The table below lists the density of states near the Fermi level, work function, maximum atomic spin moment and mean nearest-neighbour distance of 7 films with (001) faces. All values were calculated with PBE in CP2K.

```
crystal,crystal structure,film,DOS within 0.2 eV of the Fermi level (states/eV per atom),work function (eV),max. spin moment of an atom (μB),mean nearest-neighbour distance (Å)
Co(001),fcc,3.5 Å,1.0,3.086,1.83,2.3753
NbCrC2(001),–,"9 Å, Cr at the surface",0.5,4.620,2.51,2.0880
SrCdFeO4(001),–,"12 Å, Cd at the surface",0.2,4.367,2.91,2.0813
Cr5S4O6(001),–,"7 Å, S at the surface",0.3,5.597,2.96,1.8887
MnSe(001),–,"10 Å, Mn at the surface",0.4,4.183,4.59,2.5869
ScMn2Se3(001),–,"8 Å, Mn at the surface",0.3,3.695,4.68,2.6427
Mn2CdO3(001),–,"7 Å, Mn at the surface",0.1,3.461,4.89,2.2652
```

The maximum atomic spin moment ranges from 1.83 μB for Co(001) to 4.89 μB for Mn2CdO3(001). Looking down the table, one sees that the density of states near the Fermi level mostly runs opposite to the maximum atomic spin moment: crystals with a larger maximum atomic spin moment usually have a lower density of states near the Fermi level.

MnSe(001) is an exception to this trend: its maximum atomic spin moment is larger than that of SrCdFeO4(001) (4.59 μB against 2.91 μB), yet its density of states near the Fermi level is higher (0.4 states/eV per atom against 0.2 states/eV per atom). The mean maximum atomic spin moment is 4.72 μB for the 3 crystals that contain manganese and 2.55 μB for all other entries.